## Band gaps across crystals that contain calcium

We calculate the band gaps of 8 crystals that contain calcium with DD-PBE0, running VASP, and collect the results in this table. We take the crystal structures from relaxations carried out with r2SCAN. The mean atomic mass column needs only the formula of each crystal, not a calculation.

```
crystal             band gap (eV)  mean atomic mass (u)
Ca4ClF7 (Pm)                  9.9                    27
CaH2 (Pnma)                   4.6                    14
SrCaSn2O6 (P4/mmm)            3.9                    46
CaWO4 (I4_1/a)                6.7                    48
Ca2AuN (R3m)                  1.1                    73
SrCaZr2O6 (P4/mmm)            5.3                    41
CaHfO3 (P6_3/mmc)             5.8                    53
Ca3HfTiO7 (I4mm)              3.6                    38
```

Ca4ClF7 has the largest band gap in the table, at 9.9 eV, and Ca2AuN has the smallest, at 1.1 eV. The mean atomic mass and the band gap show no clear relation in this table.